Comparison of crystals of space group I4/mcm by maximum atomic spin moment, degree of spin polarisation near the Fermi level and density of states near the Fermi level

The table lists the maximum atomic spin moment, degree of spin polarisation near the Fermi level and density of states near the Fermi level of 8 crystals of space group I4/mcm, calculated with PBEsol in GPAW 26.7.0. The mean atomic mass requires no calculation, since the formula alone fixes it.

```
crystal  max. spin moment of an atom (μB)  degree of spin polarisation (%)  mean atomic mass (u)  DOS within 0.2 eV of the Fermi level (states/eV per atom)
CuRh2                                0.68                             2.76                    90                                                        1.5
MnCo2                                1.23                             8.25                    58                                                        1.1
RuPbO3                               0.89                            34.24                    71                                                        0.6
Co2Rh                                1.79                            35.28                    74                                                        1.2
Co2Ag                                1.77                            66.59                    75                                                        1.0
Co2Cu                                1.69                            69.22                    60                                                        1.1
Co2Ni                                1.79                            73.42                    59                                                        1.1
Co2Pd                                1.89                            76.86                    75                                                        1.2
```

Crystals with a higher degree of spin polarisation near the Fermi level tend to have a larger maximum atomic spin moment as well. Co2Cu is an exception: its degree of spin polarisation near the Fermi level is higher than that of Co2Rh (69.22 % against 35.28 %), yet its maximum atomic spin moment is smaller (1.69 μB against 1.79 μB). Co2Pd has the largest maximum atomic spin moment in the table, at 1.89 μB, and CuRh2 the smallest, at 0.68 μB.